## Crystals of two elements: density and mean nearest-neighbour distance

Here are the calculated density and mean nearest-neighbour distance of 12 crystals of two elements. Method: r2SCAN+rVV10, run in the unnamed plane-wave code.

```
crystal,structure,density (g/cm³),mean nearest-neighbour distance (Å)
GdAg,CsCl type,9.229,3.1408
CdI2,CdI2 type,5.646,2.9951
HfPd3,R-3m,13.246,2.7756
CaCl2,CdI2 type,2.228,2.7385
TaPt5,C2/m,20.846,2.7338
InSe,Pnnm,6.117,2.6440
MgCl2,R-3m,2.379,2.4996
NiSi,Pmmn,6.402,2.3276
HfN,rock salt,13.893,2.2574
NbN,WC type,8.216,2.2267
Nb2O5,Pmmn,4.527,1.8558
SiO2,CdI2 type,3.558,1.7864
```

Of all crystals here, TaPt5 has the highest density (20.846 g/cm³) and CaCl2 the lowest density (2.228 g/cm³). There is no clear trend between density and mean nearest-neighbour distance among these crystals.